The table below lists the maximum atomic spin moment, outward shift of the neighbours and maximum shift of a host atom of 9 point defects in crystals that contain lithium. All values were calculated with PBE in GPAW.

```
crystal    crystal structure                                                                  defect  max. spin moment of an atom (μB)  mean outward shift of neighbours (Å)  max. shift of a host atom (Å)
LiBr               rock salt                                            Br vacancy, cell of 53 atoms                              0.01                                -0.044                           0.04
LiCl               rock salt                                            Cl vacancy, cell of 53 atoms                              0.01                                -0.025                           0.02
LiH                rock salt                                             H vacancy, cell of 53 atoms                              0.02                                 0.049                           0.05
LiI                 wurtzite  Li vacancy, −1.2% biaxial strain in the (0001) plane, cell of 35 atoms                              0.10                                -0.004                           0.05
NaLiBrCl                 R3m                                            Li vacancy, cell of 27 atoms                              0.12                                 0.135                           0.20
LiGaS2                   R3m                                            Li vacancy, cell of 27 atoms                              0.14                                -0.155                           0.22
LiP5                  Pna2_1                               P vacancy (site 1 of 5), cell of 23 atoms                              0.19                                 0.378                           0.69
Li4SiGeS6                 Cm                              Li vacancy (site 1 of 2), cell of 35 atoms                              0.21                                -0.056                           0.17
Li2ReCl6                   –                                     Re vacancy, sheet, cell of 35 atoms                              1.58                                 0.402                           0.56
```

The 3 crystals that contain chlorine have a mean maximum atomic spin moment of 0.57 μB, the others one of 0.11 μB. Crystals with a larger maximum atomic spin moment tend to have a larger maximum shift of a host atom as well. Compare the Li vacancy in Li4SiGeS6 with the Li vacancy in LiGaS2: although the Li vacancy in Li4SiGeS6 has the larger maximum atomic spin moment, 0.21 μB as opposed to 0.14 μB, its maximum shift of a host atom (0.17 Å) is smaller than that of the Li vacancy in LiGaS2 (0.22 Å).